The table gives change in volume per atom and distance to the site's neighbours for 13 point defects in crystals that contain gallium, calculated with MACE-MPA-0 in MACE.

```
crystal	crystal structure	defect	change in volume (%)	mean distance to neighbours (Å)
LaGaO3	R-3c	16.7% P	24.14	2.48
Al2Ga2In3As7	R3m	14.3% Te	6.32	2.94
GaInCu2O4	Pmma	Hg-doped, cell of 32 atoms	4.66	2.35
AlGaCu2O4	P-6m2	16.7% Cd	3.23	2.26
InGaZnO4	R3m	25% N	2.47	2.22
LuGaO3	P3m1	14.3% Zr, −3.6% biaxial strain in the (0001) plane	2.19	2.11
AlGa2B2P5	R3m	Sn-doped, cell of 30 atoms	2.14	2.55
Al3Ga5N8	P3m1	11.1% Mn	0.86	2.03
Ga5InAs6	Pm	Ge-doped, cell of 48 atoms	0.19	2.45
GaPt6Bi	P4/mmm	Zn-doped, cell of 32 atoms	-0.17	2.79
GaCuO2	P6_3/mmc	Ni-doped, cell of 32 atoms	-0.32	1.88
AlGa2In3P6	P3m1	Si-doped, cell of 36 atoms	-0.46	2.33
Ba2TaGaO6	Fm-3m	La-doped, cell of 40 atoms	-0.85	2.79
```

The table shows no clear tendency connecting distance to the site's neighbours with change in volume per atom. The largest distance to the site's neighbours is that of Al2Ga2In3As7 with 14.3% Te, at 2.94 Å, and the smallest is that of Ni-doped GaCuO2, at 1.88 Å. For LaGaO3 with 16.7% P and Ge-doped Ga5InAs6 the distances to the site's neighbours are nearly equal, 2.48 Å and 2.45 Å, while the changes in volume per atom differ clearly, 24.14 % and 0.19 %. For the 3 crystals that contain copper, the distance to the site's neighbours averages 2.16 Å. The remaining crystals average 2.47 Å.